## Crystals of space group Pa-3: calculated mean nearest-neighbour distance and density

The table lists the mean nearest-neighbour distance and density of 8 crystals of space group Pa-3, which we calculate with revTPSS in VASP. The formula alone gives the mean atomic mass, so this column is not a calculated result.

| crystal | mean atomic mass (u) | mean nearest-neighbour distance (Å) | density (g/cm³) |
|---|---|---|---|
| AuSb2 | 147 | 2.765 | 9.85 |
| PdTe2 | 121 | 2.717 | 8.41 |
| LiSb2 | 83 | 2.698 | 5.96 |
| PdSe2 | 88 | 2.493 | 7.39 |
| SnP2 | 60 | 2.326 | 4.78 |
| SiP2 | 30 | 2.239 | 3.25 |
| PdS2 | 57 | 2.204 | 5.50 |
| P2C | 25 | 2.156 | 3.51 |

We see mean nearest-neighbour distance and mean atomic mass move together in most rows: a crystal with a larger mean nearest-neighbour distance usually has a higher mean atomic mass. LiSb2 and PdSe2 go against this tendency: LiSb2 has the larger mean nearest-neighbour distance (2.698 Å against 2.493 Å), yet its mean atomic mass is lower, 83 u against 88 u. AuSb2 has the largest mean nearest-neighbour distance in the table, 2.765 Å, and P2C has the smallest mean nearest-neighbour distance, 2.156 Å. Down the group, the mean nearest-neighbour distance grows step by step: PdS2 2.204 Å, PdSe2 2.493 Å, PdTe2 2.717 Å.